Calculated maximum zone-centre phonon frequency without LO shift, minimum optical phonon frequency, transverse speed of sound and mean nearest-neighbour distance of crystals of two elements

The table lists the maximum zone-centre phonon frequency without LO shift, minimum optical phonon frequency, transverse speed of sound and mean nearest-neighbour distance of 13 crystals of two elements, as calculated with PBEsol in VASP 6.6.1.

```
crystal,structure,"max. phonon at Γ, no LO shift (cm⁻¹)",min. optical phonon at Γ (cm⁻¹),transverse speed of sound (km/s),mean nearest-neighbour distance (Å)
MoP,I4_1md,438.31,154,4.031,2.439
HfAl3,Cu3Au type,319.96,200,3.273,2.868
Ge3N4,I-43d,834.01,142,4.178,1.848
Si3Sb4,P-43m,352.77,51,2.188,2.624
TaSb2,C2/m,229.70,94,2.736,2.840
RhPb,P6/mmm,224.58,-80,2.175,2.771
YCu5,P6/mmm,281.79,52,2.538,2.535
Si3Sn,R3m,464.72,73,3.515,2.411
TaTe4,P4/mcc,182.21,53,1.618,2.866
Si7C,P-4m2,568.22,104,5.124,2.211
Pt2W,Immm,189.69,112,2.730,2.718
AuRh3,Cu3Au type,215.90,141,2.589,2.727
BeCl2,P3_121,601.20,51,2.577,2.025
```

The transverse speed of sound is mostly higher where the minimum optical phonon frequency is higher. This tendency is not followed by HfAl3 and Si7C. Although HfAl3 has the higher minimum optical phonon frequency (200 cm⁻¹ against 104 cm⁻¹), its transverse speed of sound is lower (3.273 km/s against 5.124 km/s).

The minimum optical phonon frequency of Ge3N4 (142 cm⁻¹) is nearly the same as that of AuRh3 (141 cm⁻¹), but the transverse speed of sound differs clearly: 4.178 km/s against 2.589 km/s. Of all entries, the transverse speed of sound is highest for Si7C (5.124 km/s) and lowest for TaTe4 (1.618 km/s).

The phonon frequencies are tabulated with imaginary values given a negative sign. Any such value is to be read as a sign that the structure cannot remain stable in this form.